Below are the static permittivity and estimated Vickers hardness of 16 crystals that contain aluminium, obtained from r2SCAN calculations in the unnamed plane-wave code.

| crystal | structure | static relative permittivity | estimated Vickers hardness (GPa) |
|---|---|---|---|
| Al5InAs6 | Pmm2 | 10.9 | 6.32 |
| AlGa2P3 | I-4m2 | 10.7 | 8.38 |
| GaAlP2 | P3m1 | 10.4 | 8.03 |
| Al4As3P | Amm2 | 10.0 | 7.04 |
| Al5InP6 | Pmm2 | 10.0 | 7.29 |
| Al2AsP | P3m1 | 9.9 | 7.07 |
| Al2AsP | P-4m2 | 9.8 | 7.29 |
| Al2Ga3InN6 | P31m | 9.8 | 16.27 |
| Al3AsP2 | P3m1 | 9.7 | 7.45 |
| Al3GaIn2N6 | P31m | 9.7 | 14.17 |
| Al5AsP4 | I-4 | 9.6 | 7.59 |
| AlGa5N6 | R3 | 9.6 | 17.66 |
| Al3Ga2InN6 | P31m | 9.4 | 16.31 |
| AlGa2N3 | I-4m2 | 9.2 | 17.86 |
| Al2GaN3 | P3m1 | 8.7 | 18.98 |
| Al5GaN6 | P31m | 8.4 | 19.55 |

The estimated Vickers hardness broadly decreases as the static permittivity increases across the table. AlGa2P3 is an exception: its static permittivity is higher than that of Al2AsP (P-4m2) (10.7 against 9.8), yet its estimated Vickers hardness is higher (8.38 GPa against 7.29 GPa). With a static permittivity of 9.7, Al3AsP2 nearly matches AlGa5N6 at 9.6, yet the estimated Vickers hardness differs markedly, 7.45 GPa against 17.66 GPa.